We calculated the change in volume per atom, density of states near the Fermi level and distance to the site's neighbours of 15 point defects in crystals that contain calcium using PBEsol as implemented in VASP 6.6.1, and the results are collected in the following table.

```
crystal,crystal structure,defect,change in volume (%),DOS within 0.4 eV of the Fermi level (states/eV per atom),mean distance to neighbours (Å)
CaSb2,Cmcm,"Pb-doped, cell of 24 atoms",0.8,0.311,3.18
Ca2Sc2P2C,P-6m2,12.5% Ge,1.1,0.355,2.81
CaHfNi10,P6/mmm,10% Cd,6.3,0.998,2.54
CaCd3O4,P4/mmm,8.33% Sb,2.0,0.055,2.33
CaNiGeH,P4/nmm,25% Ga,0.0,0.378,2.35
CaCu5,P6/mmm,"Na-doped, cell of 36 atoms",-0.6,0.372,3.09
CaNi2,cubic Laves,25% Mn,5.9,0.653,2.50
CaTaFe4,F-43m,"Sc-doped, cell of 24 atoms",0.7,0.852,2.92
CaMg2,P6_3/mmc,"Sc-doped, cell of 36 atoms",-1.6,0.713,3.57
CaPt5,P6/mmm,"Zr-doped, cell of 36 atoms",-0.4,0.672,3.32
Ca2LiTl,Heusler,"Zn-doped, cell of 32 atoms",-0.6,0.589,3.25
CaPdPb,P-62m,11.1% Au,1.3,0.474,2.99
Ca2Mg3In,R-3m,"Cd-doped, cell of 24 atoms",-0.9,0.602,3.01
CaIn2,P6_3/mmc,4.17% Ag,-0.5,0.237,3.15
CaIn2Si2,P4mm,8.33% Pb,1.3,0.227,3.13
```

A smaller distance to the site's neighbours is mostly found in crystals whose change in volume per atom is larger. Not all pairs follow the trend. For CaPdPb with 11.1% Au, the change in volume per atom is larger than for CaNiGeH with 25% Ga (1.3 % against 0.0 %), while the distance to the site's neighbours of CaPdPb with 11.1% Au (2.99 Å) is larger than that of CaNiGeH with 25% Ga (2.35 Å). An additional exception appears for Pb-doped CaSb2 and Cd-doped Ca2Mg3In, where the larger change in volume per atom belongs to Pb-doped CaSb2 (0.8 %, as opposed to −0.9 %) even though the distance to the site's neighbours of Pb-doped CaSb2 is larger (3.18 Å compared with 3.01 Å).